Crystals of space group P4/mmm: basal-plane Drude plasma energy, basal-plane product of resistivity and mean free path and density

What follows is a table of 7 crystals of space group P4/mmm. For each, the basal-plane Drude plasma energy, basal-plane product of resistivity and mean free path and density come from calculations with PBEsol, carried out in VASP.

```
crystal	basal-plane Drude plasma energy (eV)	basal-plane product of resistivity and mean free path (×10⁻¹⁶ Ω m²)	density (g/cm³)
AuBi	8.494	8.717	14.7
Co2AgIr	6.234	6.199	13.4
CuRh	7.242	4.018	11.0
ZrHfN2	9.113	6.510	10.7
In2Ag	7.643	10.970	8.4
Al5Ag	10.593	5.797	4.1
Al3Cu	9.993	6.565	4.1
```

There is a general tendency in the table for a higher basal-plane Drude plasma energy to go along with a lower density. Compare AuBi and CuRh: the basal-plane Drude plasma energy is higher for AuBi (8.494 eV, against 7.242 eV), while the density is higher (14.7 g/cm³, against 11.0 g/cm³).